The table lists longitudinal speed of sound and elastic constant C12 for 8 crystals that contain chlorine. All values were calculated with MACE-MPA-0 in MACE 0.3.16.

| crystal | structure | longitudinal speed of sound (km/s) | C12 (GPa) |
|---|---|---|---|
| Pt2NCl | P-4m2 | 3.25 | 77 |
| MgZr2As3Cl | P4/mmm | 4.76 | 65 |
| Sc2PCl3 | P4/mmm | 6.03 | 29 |
| Li6CdCl8 | Fm-3m | 4.69 | 23 |
| CsPbCl3 | cubic perovskite | 2.98 | 9 |
| Cs2PbCl6 | Fm-3m | 2.12 | 5 |
| Cs2HfCl6 | Fm-3m | 1.81 | 4 |
| Cs2WCl6 | Fm-3m | 1.70 | 3 |

- Of all entries, Pt2NCl has the highest elastic constant C12 (77 GPa) and Cs2WCl6 the lowest (3 GPa).
- On the whole, longitudinal speed of sound follows elastic constant C12: where the elastic constant C12 is higher, the longitudinal speed of sound tends to be higher.
- Compare Pt2NCl with Sc2PCl3. Pt2NCl has the higher elastic constant C12, 77 GPa against 29 GPa, and still its longitudinal speed of sound of 3.25 km/s is lower than the 6.03 km/s of Sc2PCl3.
- Averaged over the 4 crystals that contain caesium, the elastic constant C12 is 5 GPa. The remaining crystals average 48 GPa.